**Crystals of space group P1: effective hole mass, effective electron mass and formation energy**

Using SIESTA 5.4.2 with PBEsol, the effective hole mass, effective electron mass and formation energy were calculated for 11 crystals of space group P1, and the results are collected in the table below.

```
crystal       hole mass (mₑ)  electron mass (mₑ)  formation energy (eV/atom)
In2CdSe3S                0.2                0.11                       -0.58
MgZn3Cd2O6               0.4                0.13                       -1.66
MgCd2HgS4                0.4                0.15                       -0.84
In2CdSeS3                0.3                0.15                       -0.66
Mg2Zn5CdO8               0.7                0.19                       -1.75
Li2AlGaTeSe3             0.5                0.27                       -0.90
Y2Sc2InN5                0.5                0.34                       -1.73
Y2Al3GaN6                1.2                0.59                       -1.53
Y2AlGa3N6                1.2                0.67                       -1.23
ZrHf2Si3N8               1.5                1.01                       -1.45
HfSiCO6                  2.6                1.88                       -2.42
```

Crystals with a higher formation energy mostly have a smaller effective hole mass, although this is a tendency and not a strict rule. Y2AlGa3N6 departs from this tendency: its formation energy is higher than that of MgZn3Cd2O6 (-1.23 eV/atom against -1.66 eV/atom), yet its effective hole mass is larger (1.2 mₑ against 0.4 mₑ). In2CdSe3S has the highest formation energy in the table (-0.58 eV/atom), while the lowest formation energy belongs to HfSiCO6 (-2.42 eV/atom). If the table is split, the 3 crystals that contain sulfur give a mean formation energy of -0.69 eV/atom, and the remaining crystals give -1.58 eV/atom. Whether all of these crystals can be made is not something these calculations can show. Some of them exist only on paper.